**Table of Fermi velocity and formation energy for crystals that contain vanadium**

For 6 crystals that contain vanadium, the Fermi velocity and formation energy were calculated with PBE using VASP 6.6.1, and the results are collected below. The mean atomic mass in the table is not a calculated result. It follows directly from the formula.

```
crystal           mean Fermi velocity (×10⁵ m/s)  mean atomic mass (u)  formation energy (eV/atom)
ScVC2 (R-3m)                                4.03                    30                       -0.50
VC (rock salt)                              4.61                    31                       -0.50
TiV (WC type)                               2.39                    49                        0.20
V2Mn (CdI2 type)                            3.99                    52                       -0.17
HfVC (P3m1)                                 2.15                    80                       -0.48
VWSb2 (P-6m2)                               2.69                   120                        0.36
```

In general, where the mean atomic mass is higher, the formation energy is higher too, with some exceptions. HfVC and TiV go against this: HfVC has a mean atomic mass of 80 u and TiV one of 49 u, but the formation energy is -0.48 eV/atom for HfVC and 0.20 eV/atom for TiV, so that of HfVC is lower. The 3 crystals that contain carbon have a mean formation energy of -0.49 eV/atom, the others one of 0.13 eV/atom.